**A table of Young's modulus, lattice parameter b and maximum zone-centre phonon frequency without LO shift for crystals of space group Pmma that contain nitrogen**

In this example we look at 6 crystals of space group Pmma that contain nitrogen. For each of them the table gives the Young's modulus, lattice parameter b and maximum zone-centre phonon frequency without LO shift, all calculated with MACE-MPA-0 using MACE.

\begin{tabular}{lrrr}
\hline
crystal & Young's modulus (GPa) & b (Å) & max. phonon at Γ, no LO shift (cm⁻¹) \\
\hline
AlMoN2 & 375.9 & 2.8398 & 616 \\
NbMoN2 & 421.3 & 2.8962 & 572 \\
NbVN2 & 359.1 & 2.9314 & 662 \\
AlHgNO & 82.2 & 3.2079 & 876 \\
Mn2Fe2N & 227.3 & 3.7386 & 603 \\
LaGeNO2 & 261.6 & 3.8651 & 864 \\
\hline
\end{tabular}

There is a clear inverse trend between the lattice parameter b and the Young's modulus. On the whole, the crystals with a larger lattice parameter b show a lower Young's modulus. We should not expect the rule to hold for every pair. For LaGeNO2 and AlHgNO, the lattice parameter b values are 3.8651 Å and 3.2079 Å, so LaGeNO2 has the larger one, but the Young's modulus values are 261.6 GPa and 82.2 GPa, and the Young's modulus of LaGeNO2 is higher. Of all the crystals listed, LaGeNO2 has the largest lattice parameter b (3.8651 Å) and AlMoN2 the smallest (2.8398 Å).